# Computed density of states near the Fermi level and change in volume per atom for point defects in crystals that contain hafnium

For 15 point defects in crystals that contain hafnium, the density of states near the Fermi level and change in volume per atom were calculated with r2SCAN in VASP 6.6.1. The values are collected in the following table.

| crystal | crystal structure | defect | DOS within 0.4 eV of the Fermi level (states/eV per atom) | change in volume (%) |
|---|---|---|---|---|
| HfTiN2 | Pmmn | Pb-doped, cell of 32 atoms | 0.3 | 4.4 |
| HfTaC2 | P4/mmm | P-doped, cell of 32 atoms | 0.2 | 2.9 |
| ZrHf3C2N2 | I4/mmm | S-doped, cell of 32 atoms | 0.2 | 2.9 |
| ZrHf4C5 | R-3m | 20% B | 0.2 | 2.3 |
| HfTeO | P3m1 | 11.1% N | 0.1 | 2.0 |
| Hf4C3N | Pm-3m | 6.25% Y | 0.2 | 1.5 |
| HfTiVN3 | P3m1 | 16.7% O | 0.5 | 1.1 |
| Hf2TiCN2 | P3m1 | B-doped, cell of 24 atoms | 0.3 | 1.0 |
| HfTi3N4 | Cmmm | 6.25% O | 0.4 | 0.3 |
| Hf5CN4 | R-3m | 25% O | 0.3 | 0.2 |
| HfAl2 | cubic Laves | 3.12% Au | 0.3 | 0.0 |
| ZrHf4N5 | Immm | 20% O | 0.3 | -0.1 |
| ZrHfSn | P-62m | Nb-doped, cell of 27 atoms | 0.5 | -0.6 |
| HfAl | P4/mmm | 12.5% Nb | 0.6 | -1.3 |
| HfV2 | cubic Laves | 25% W | 1.7 | -3.6 |

Crystals with a larger change in volume per atom tend to have a lower density of states near the Fermi level. Pb-doped HfTiN2 and Hf4C3N with 6.25% Y run against this tendency. Pb-doped HfTiN2 has the larger change in volume per atom of the two (4.4 % and 1.5 %), while its density of states near the Fermi level is higher (0.3 states/eV per atom and 0.2 states/eV per atom). HfTiVN3 with 16.7% O and ZrHf4N5 with 20% O form a further exception: the larger change in volume per atom belongs to HfTiVN3 with 16.7% O (1.1 % compared with -0.1 %), yet its density of states near the Fermi level is higher (0.5 states/eV per atom compared with 0.3 states/eV per atom). With 4.4 %, the change in volume per atom of Pb-doped HfTiN2 is the largest in the table. That of HfV2 with 25% W, -3.6 %, is the smallest.